## Mean nearest-neighbour distance and formation energy for a set of crystals of space group R-3m

Using VASP 6.6.1 with optB86b-vdW, the mean nearest-neighbour distance and formation energy were calculated for 16 crystals of space group R-3m, and the table below gives the values. The mean atomic mass in the table is not a result of the calculations but follows from the formula.

```
crystal,mean nearest-neighbour distance (Å),mean atomic mass (u),formation energy (eV/atom)
ZrHfO4,2.19,56,-3.70
ZrNbO4,2.16,41,-3.10
YZrN2,2.33,52,-2.01
Zr3TiS8,2.50,48,-1.65
ScInN2,2.27,47,-0.98
TiSn3S8,2.51,55,-0.74
Ni4SiGe,2.29,56,-0.28
Ti4AlW2Sn,2.72,88,-0.23
GeBi2Te4,3.05,143,-0.20
Ti4Cr2AlSn,2.65,55,-0.17
TiCo,2.49,53,-0.11
Ta2W3,2.75,183,-0.11
Nb2W3,2.75,147,-0.06
InSb,3.05,118,0.01
Re2W3,2.68,185,0.07
GaPb,3.22,138,0.10
```

In most cases, a crystal with a higher formation energy also has a larger mean nearest-neighbour distance. Against this trend, Re2W3 has a higher formation energy than GeBi2Te4 (0.07 eV/atom and -0.20 eV/atom), but a mean nearest-neighbour distance that is smaller, 2.68 Å as opposed to 3.05 Å. Among these crystals, the largest mean nearest-neighbour distance belongs to GaPb (3.22 Å) and the smallest mean nearest-neighbour distance to ZrNbO4 (2.16 Å).